For 12 crystals that contain silicon, the band gaps were calculated with r2SCAN+D3(BJ) using VASP 6.6.1. The results are given in the table below. These calculations were performed on structures previously relaxed with PBE. The values of mean atomic mass were taken from the formulas and were not part of the computed results.

```
crystal           mean atomic mass (u)  band gap (eV)
Mg3In3SiGe (Pm)                   64.8           0.00
SiGe5Sb8 (Pm)                     97.5           0.00
Mg3In3Si2 (Pm)                    59.2           0.00
ZnSiSbP (Pmm2)                    61.5           0.00
Si3Pb2C5 (Cm)                     55.9           1.10
Si2GeSn3O12 (P1)                  37.6           3.03
SnSiO4 (P2)                       35.1           3.24
Si2GeN4 (Pm)                      26.4           3.93
Si3N4 (P6_3/m)                    20.0           4.90
Si2GeO6 (C2)                      25.0           5.07
SiO2 (P4_12_12)                   20.0           6.13
SiO2 (P3_221)                     20.0           6.31
```

A tendency was seen for the mean atomic mass to be lower in crystals with a larger band gap. Compared with Si3N4, Si2GeO6 had a larger band gap (5.07 eV against 4.90 eV) but a higher mean atomic mass (25.0 u against 20.0 u), contrary to the trend. Grouping the crystals showed that the 5 that contain oxygen had an average band gap of 4.76 eV, while the remaining ones had an average of 1.42 eV.